Calculated work function, mean nearest-neighbour distance and surface energy of films that contain tungsten

The table lists the work function, mean nearest-neighbour distance and surface energy of 10 films that contain tungsten, as calculated with PBEsol in the unnamed code.

| crystal | crystal structure | film | work function (eV) | mean nearest-neighbour distance (Å) | surface energy (J/m²) |
|---|---|---|---|---|---|
| TiIr2WO8(001) | Immm | 9.8 Å | 5.203 | 1.9405 | 1.0 |
| TiW2(100) | Fmmm | 4.7 Å | 3.726 | 2.5471 | 3.3 |
| WMo(010) | Imma | 6.7 Å | 4.828 | 2.6584 | 3.4 |
| W4Mo3(101) | I4/mmm | 9.3 Å | 4.076 | 2.6175 | 4.0 |
| Ta2RuW(110) | P4/mmm | 6.7 Å | 4.724 | 2.6784 | 3.1 |
| Ta2NbW5(100) | I4/mmm | 11.3 Å | 4.782 | 2.7157 | 3.3 |
| TaW6(001) | C2/m | 21.1 Å | 4.152 | 2.6907 | 4.1 |
| PdPtW(100) | Imm2 | 5.5 Å | 4.998 | 2.5532 | 2.5 |
| RuWO4(010) | Cmmm | 6.8 Å | 5.475 | 1.9389 | 1.2 |
| W2B(101) | I4/mcm | 7.2 Å | 4.387 | 2.2849 | 3.7 |

When the crystals are compared by surface energy, those with the higher values are mostly found to have a smaller work function. An exception is found for W2B(101) and TiW2(100): the surface energy of W2B(101) is higher (3.7 J/m² against 3.3 J/m²), yet its work function is larger (4.387 eV against 3.726 eV).